### Ionisation energy, electron affinity and minimum direct gap for a set of films that contain sulfur

For 15 films that contain sulfur, I calculated the ionisation energy, electron affinity and minimum direct gap with WC in GPAW 26.7.0. The results are in the table below. Before these calculations, the structures were relaxed with r2SCAN.

| crystal | crystal structure | film | ionisation energy (eV) | electron affinity (eV) | minimum direct gap (eV) |
|---|---|---|---|---|---|
| TiSnS4(110) | Imma | 10.0 Å | 6.25 | 5.40 | 0.8 |
| MgHg2S3(11-20) | P3m1 | 8.2 Å | 5.90 | 4.54 | 1.4 |
| ZnHgSeS(11-20) | P3m1 | 8.1 Å | 5.86 | 4.47 | 1.4 |
| Ag2S3(100) | Fdd2 | 12.0 Å | 5.42 | 4.43 | 1.0 |
| PbSbS2Br(100) | C2/m | 13.7 Å | 5.14 | 4.17 | 1.0 |
| CuAsS(010) | Pnma | 5.6 Å | 4.90 | 4.00 | 0.9 |
| MgS2(11-20) | R-3m | 9.8 Å | 4.96 | 3.93 | 1.2 |
| Cd3TeSeS(100) | Imm2 | 4.4 Å | 5.41 | 3.78 | 1.6 |
| Zn2BeSeS2(11-20) | P3m1 | 5.6 Å | 6.02 | 3.58 | 2.6 |
| Pb2SeS(100) | P4/nmm | 8.6 Å | 4.42 | 3.33 | 1.1 |
| MgZnSeS(11-20) | R3m | 4.0 Å | 6.37 | 3.19 | 3.2 |
| PbS(001) | rock salt | 11.9 Å | 4.49 | 3.11 | 1.4 |
| YTlS2(11-20) | R-3m | 4.0 Å | 5.49 | 3.02 | 2.5 |
| MgS(10-10) | wurtzite | 3.5 Å | 6.39 | 2.60 | 4.0 |
| Tl3AsSe2S(010) | Cm | 4.8 Å | 4.44 | 2.52 | 2.0 |

Crystals with a larger minimum direct gap tend, on the whole, to have a smaller electron affinity. This does not hold for MgHg2S3(11-20) and CuAsS(010). The minimum direct gap of MgHg2S3(11-20) is larger, at 1.4 eV against 0.9 eV, but its electron affinity is larger, at 4.54 eV against 4.00 eV. The 4 crystals that contain magnesium have a mean minimum direct gap of 2.5 eV, the others one of 1.5 eV.